## Formation energy and lattice parameter a of crystals with the fluorite structure

The table below gives formation energy and lattice parameter a for 10 crystals with the fluorite structure, calculated with PBEsol using ABINIT.

| crystal | formation energy (eV/atom) | a (Å) |
|---|---|---|
| TiO2 | -2.90 | 4.7739 |
| CaSi2 | 0.44 | 6.5007 |
| CaH2 | -0.58 | 5.3632 |
| TcO2 | -1.23 | 4.8016 |
| RhSn2 | -0.44 | 6.3283 |
| SrH2 | -0.55 | 5.7927 |
| HfSi2 | 0.20 | 6.1886 |
| HfO2 | -3.56 | 5.0222 |
| MoSi2 | 0.30 | 5.8025 |
| NiSi2 | -0.45 | 5.3891 |

As a rule, the lattice parameter a is larger where the formation energy is higher. This is a tendency, not a strict law. MoSi2 and RhSn2 go against this tendency. MoSi2 has the higher formation energy of the two (0.30 eV/atom against -0.44 eV/atom), yet its lattice parameter a (5.8025 Å) is smaller than that of RhSn2 (6.3283 Å). On average, the formation energy is -2.56 eV/atom for the 3 crystals that contain oxygen, and -0.15 eV/atom for the rest. The highest formation energy here is that of CaSi2, 0.44 eV/atom, and the lowest is that of HfO2, -3.56 eV/atom.